**Computed effective hole mass and band gap of crystals that contain oxygen**

I calculated effective hole mass and band gap for 9 crystals that contain oxygen with PBEsol, using GPAW 26.7.0. The results are collected in the table below. Before these calculations, I had relaxed the crystal structures with PBE. I did not calculate the mean atomic mass. It is taken from the formula of each crystal. Calculations of this kind say nothing about whether each of these crystals can be made, and some exist only on paper.

```json
[
  {"crystal": "Si2GeCO8", "structure": "P3", "hole mass (mₑ)": 1.9, "band gap (eV)": 4.0, "mean atomic mass (u)": 22.40},
  {"crystal": "Mg4SiGeO8", "structure": "P3m1", "hole mass (mₑ)": 3.4, "band gap (eV)": 3.7, "mean atomic mass (u)": 23.28},
  {"crystal": "HfMoO5", "structure": "Pm", "hole mass (mₑ)": 2.0, "band gap (eV)": 0.5, "mean atomic mass (u)": 50.63},
  {"crystal": "LaLuAl2O6", "structure": "R32", "hole mass (mₑ)": 0.9, "band gap (eV)": 4.9, "mean atomic mass (u)": 46.38},
  {"crystal": "CdCO3", "structure": "R-3c", "hole mass (mₑ)": 1.7, "band gap (eV)": 2.5, "mean atomic mass (u)": 34.48},
  {"crystal": "LaYAl2O6", "structure": "P-3m1", "hole mass (mₑ)": 1.7, "band gap (eV)": 3.3, "mean atomic mass (u)": 37.78},
  {"crystal": "SnPbO3", "structure": "C2/m", "hole mass (mₑ)": 1.2, "band gap (eV)": 1.2, "mean atomic mass (u)": 74.78},
  {"crystal": "Ta2NbVO10", "structure": "Pm", "hole mass (mₑ)": 2.4, "band gap (eV)": 1.5, "mean atomic mass (u)": 47.55},
  {"crystal": "LaScAl2O6", "structure": "P-3m1", "hole mass (mₑ)": 1.7, "band gap (eV)": 3.4, "mean atomic mass (u)": 33.38}
]
```

- The largest band gap in the table belongs to LaLuAl2O6 (4.9 eV), the smallest to HfMoO5 (0.5 eV).
- As a rule, the band gap is smaller where the mean atomic mass is higher, though not in every case.
- LaLuAl2O6 and LaScAl2O6 are an exception. LaLuAl2O6 has the higher mean atomic mass (46.38 u against 33.38 u). Yet its band gap is larger, at 4.9 eV against 3.4 eV.
- For the 3 crystals that contain lanthanum, the band gap averages 3.9 eV. For all other crystals in the table it averages 2.2 eV.